For 8 films with (010) faces that contain germanium, the ionisation energy, electron affinity and minimum direct gap were calculated in VASP at the LDA level and are listed below. Prior to the calculations, each structure was relaxed with r2SCAN.

| crystal | crystal structure | film | ionisation energy (eV) | electron affinity (eV) | minimum direct gap (eV) |
|---|---|---|---|---|---|
| SiGe(010) | Cm | 7.9 Å, H-capped | 4.667 | 3.609 | 1.1 |
| Si2Ge(010) | Imm2 | 11.7 Å, H-capped | 4.629 | 3.776 | 0.9 |
| GeSnN2(010) | Ima2 | 11.5 Å | 4.670 | 4.028 | 1.1 |
| Ge2TeSe(010) | Cm | 4.0 Å | 5.088 | 4.279 | 1.1 |
| Ge2Sb2Te5(010) | Cm | 12.0 Å | 4.789 | 4.310 | 0.6 |
| ZnCu2GeSe2S2(010) | Pmn2_1 | 13.2 Å | 5.146 | 4.562 | 0.6 |
| Ge2BiSbTe5(010) | Cm | 9.1 Å | 4.833 | 4.671 | 0.2 |
| Al2SiGeO7(010) | Cm | 7.8 Å | 7.637 | 4.767 | 2.9 |

As a general tendency, a larger electron affinity goes with a higher ionisation energy in this table. Against the tendency, Si2Ge(010) shows a larger electron affinity than SiGe(010) (3.776 eV vs. 3.609 eV), while its ionisation energy is lower (4.629 eV vs. 4.667 eV). Ionisation energy ranges from 4.629 eV for Si2Ge(010) up to 7.637 eV for Al2SiGeO7(010).